Crystals of space group Pm that contain phosphorus and their calculated Poisson's ratio and formation energy

All Poisson's ratio and formation energy values for the 15 crystals of space group Pm that contain phosphorus below were calculated in UPET at the PET-OMat-S level.

```
crystal       Poisson's ratio  formation energy (eV/atom)
Cu3AgP4Se4              0.341                     -0.1110
Ru3W3P2                 0.332                     -0.0720
AlGa2BiP4               0.316                     -0.1879
In2B2AsP3               0.314                      0.2153
TaNb3P2N2               0.294                     -0.8948
In4SbAs2P               0.280                     -0.1752
In4SbAsP2               0.272                     -0.1636
Al6Sb2As3P              0.263                     -0.3526
Al6Sb5P                 0.262                     -0.1944
AlGa3In2P6              0.258                     -0.3733
Al4GaInB2P8             0.254                     -0.3364
Th3YP8                  0.250                     -1.0615
AlGa5Sb3As2P            0.237                     -0.2250
AlGa2BP2N2              0.232                     -0.3818
B4PN3                   0.158                     -0.5988
```

There is a general tendency for the Poisson's ratio to be higher in crystals whose formation energy is higher. This is not without exceptions. AlGa5Sb3As2P, whose formation energy of -0.2250 eV/atom is higher than that of TaNb3P2N2 (-0.8948 eV/atom), has a Poisson's ratio of 0.237, which is lower than the 0.294 of TaNb3P2N2. A mean formation energy of -0.6251 eV/atom is found for the 3 crystals that contain nitrogen, against -0.2531 eV/atom for all other entries. The formation energy is highest for In2B2AsP3, at 0.2153 eV/atom, and lowest for Th3YP8, at -1.0615 eV/atom.